Below are calculated values of the defect formation energy and density of states near the Fermi level for 8 point defects in crystals that contain germanium, obtained with PBEsol in VASP.

```
crystal     crystal structure                                                      defect  defect formation energy (eV)  DOS within 0.4 eV of the Fermi level (states/eV per atom)
Sr2Al2GaGe               Pmm2                                Ge vacancy, cell of 23 atoms                           2.6                                                      0.517
TaSi5Ge6                P-4m2           Si-on-Ge antisite (site 1 of 3), cell of 24 atoms                           0.0                                                      0.332
NbMoGe4                Pmc2_1                                Mo vacancy, cell of 23 atoms                           2.5                                                      0.433
SiGe2Sn                  P3m1                           Li interstitial, cell of 37 atoms                          -0.3                                                      0.141
HfAgGe                 I4/mmm                         Ag-on-Ge antisite, cell of 30 atoms                           1.9                                                      0.362
MnAlGe                 P4/nmm                                Mn vacancy, cell of 23 atoms                           0.8                                                      0.482
Sr2Ni2SiGe               Pmm2                                Si vacancy, cell of 23 atoms                           2.1                                                      0.751
Si4Ge2SnC3               P3m1  Si-on-C antisite (next to 3 Si and 1 Sn), cell of 30 atoms                          -1.0                                                      0.181
```

Of all the crystals listed, the Ge vacancy in Sr2Al2GaGe has the highest defect formation energy (2.6 eV) and the Si-on-C antisite in Si4Ge2SnC3 the lowest (-1.0 eV). As a rule, though not in every case, the crystals with a higher defect formation energy are also those with a higher density of states near the Fermi level. The Ge vacancy in Sr2Al2GaGe and the Si vacancy in Sr2Ni2SiGe run against this tendency. Although the defect formation energy of the Ge vacancy in Sr2Al2GaGe is higher, 2.6 eV as against 2.1 eV, its density of states near the Fermi level (0.517 states/eV per atom) is lower than that of the Si vacancy in Sr2Ni2SiGe (0.751 states/eV per atom).